### Overview of minimum direct gaps in crystals of space group P3m1

This table collects calculated minimum direct gaps for 10 crystals of space group P3m1, obtained with LDA in FLEUR. The crystal structures were relaxed beforehand with a different method, PBE+D3(BJ). Unlike the other columns, the mean atomic mass comes directly from the formula, not from the calculations.

```
crystal     minimum direct gap (eV)  mean atomic mass (u)
LaScTe3                         1.0                 113.3
CuBiPCl                         1.0                  84.7
ZrPtS4                          1.1                  69.1
Mo2TeSe3                        1.1                  92.7
W3MoTe2Se6                      1.2                 114.7
ZrSnSeS3                        1.2                  64.2
Sc2Te2ICl                       1.3                  84.6
ZrAsBr                          1.5                  82.0
Al4Se3S                         2.0                  47.1
Al2SeS                          2.3                  41.2
```

The minimum direct gap generally runs against the mean atomic mass: a higher mean atomic mass mostly comes with a smaller minimum direct gap. Against this tendency, W3MoTe2Se6 combines a higher mean atomic mass than CuBiPCl (114.7 u against 84.7 u) with a minimum direct gap that is larger (1.2 eV against 1.0 eV). The 4 crystals that contain sulfur have a mean minimum direct gap of 1.6 eV, the others a mean of 1.2 eV.